## Table of density, elastic constant C12, elastic constant C33 and elastic constant C11 for crystals that contain molybdenum

Calculations with SevenNet-l3i5 in SevenNet give the density, elastic constant C12, elastic constant C33 and elastic constant C11 for each of the 12 crystals that contain molybdenum in the table.

| crystal | density (g/cm³) | C12 (GPa) | C33 (GPa) | C11 (GPa) |
|---|---|---|---|---|
| SrCaMo2O8 (I-4) | 4.3 | 49.82 | 95.53 | 112 |
| Ti3Al2Mo3C4 (P3m1) | 5.9 | 126.22 | 291.77 | 297 |
| NbAlMoC (P-6m2) | 6.6 | 106.49 | 243.86 | 227 |
| Ti4AlMo2Sn (R-3m) | 6.7 | 125.61 | 221.37 | 179 |
| Zr3Mo3Si2C4 (P-3m1) | 6.8 | 145.29 | 266.57 | 309 |
| TiMoN2 (P-3m1) | 7.0 | 222.82 | 582.95 | 380 |
| Al2Mo4CN (P-3m1) | 7.3 | 129.07 | 337.90 | 219 |
| ZrMoN2 (P-6) | 7.5 | 251.77 | 434.90 | 318 |
| CrMoN2 (P4/mmm) | 7.7 | 432.90 | 536.50 | 362 |
| TaCr2MoCN3 (P3m1) | 9.2 | 193.19 | 602.19 | 373 |
| Nb2Co9Mo (R3m) | 9.4 | 194.46 | 345.18 | 308 |
| Ta5MoN6 (P-31m) | 13.8 | 279.78 | 800.54 | 542 |

No crystal in the table has a density above that of Ta5MoN6, which is 13.8 g/cm³, and none has one below that of SrCaMo2O8, which is 4.3 g/cm³. As a tendency, a higher elastic constant C33 goes with a higher density. A few crystals may depart from it. The trend does not hold for TiMoN2 and Nb2Co9Mo. Although TiMoN2 has the higher elastic constant C33, 582.95 GPa compared with 345.18 GPa, its density of 7.0 g/cm³ is lower than that of Nb2Co9Mo, 9.4 g/cm³. A mean density of 8.8 g/cm³ is found for the 6 crystals that contain nitrogen, against 6.6 g/cm³ for the remaining ones.